Quantum ESPRESSO calculations with rev-vdW-DF2 gave the effective hole masses of the 7 crystals of space group P-3m1 that contain oxygen in the table. Unlike the other columns, the mean atomic mass is fixed by the formula alone.

\begin{tabular}{lrr}
\hline
crystal & mean atomic mass (u) & hole mass (mₑ) \\
\hline
MgH2O2 & 12 & 1.29 \\
Sc2Ge2O5 & 35 & 1.79 \\
CdH2O2 & 29 & 1.16 \\
Ni3PtO8 & 42 & 2.92 \\
NiPt3O8 & 64 & 2.42 \\
Ga2Ge2O5 & 41 & 1.07 \\
WMoO4 & 57 & 0.53 \\
\hline
\end{tabular}

No crystal in the table exceeds Ni3PtO8 in effective hole mass (2.92 mₑ), and none falls below WMoO4 (0.53 mₑ). A plot of effective hole mass against mean atomic mass for these crystals would show scatter rather than a trend.